Here are 10 films that contain magnesium, and for each one we've got the density of states near the Fermi level and work function, computed with PBE using CP2K. The geometries come from an earlier relaxation with PBEsol.

\begin{tabular}{lrrrr}
\hline
crystal & crystal structure & film & DOS within 0.2 eV of the Fermi level (states/eV per atom) & work function (eV) \\
\hline
MgAg(110) & CsCl type & 11.6 Å & 0.3 & 4.12 \\
MgFeRh2(110) & – & 8 Å, Mg at the surface & 0.6 & 4.16 \\
YMg2(10-10) & P6\_3/mmc & 10.4 Å & 1.0 & 3.39 \\
MgScPt2(111) & – & 8 Å, Pt at the surface & 0.8 & 3.74 \\
MgPb(001) & Pmma & 5.3 Å & 0.5 & 4.13 \\
Mg5Au2Rh3(110) & – & 11 Å, Au at the surface & 0.4 & 4.17 \\
Mg3NiC4(010) & Immm & 6.5 Å & 0.4 & 4.27 \\
MgSb2(010) & P2\_1/m & 4.0 Å & 0.4 & 4.38 \\
La3Mg(111) & – & 12 Å, La at the surface & 1.3 & 3.11 \\
YMgRu(010) & Cmcm & 4.5 Å & 1.1 & 3.44 \\
\hline
\end{tabular}

Crystals with a larger work function mostly have a lower density of states near the Fermi level. One exception is MgFeRh2(110) against MgAg(110): MgFeRh2(110) has the larger work function (4.16 eV versus 4.12 eV), but its density of states near the Fermi level is higher, 0.6 states/eV per atom versus 0.3 states/eV per atom. Of all the crystals listed, MgSb2(010) comes out with the largest work function, 4.38 eV, while La3Mg(111) has the smallest, 3.11 eV.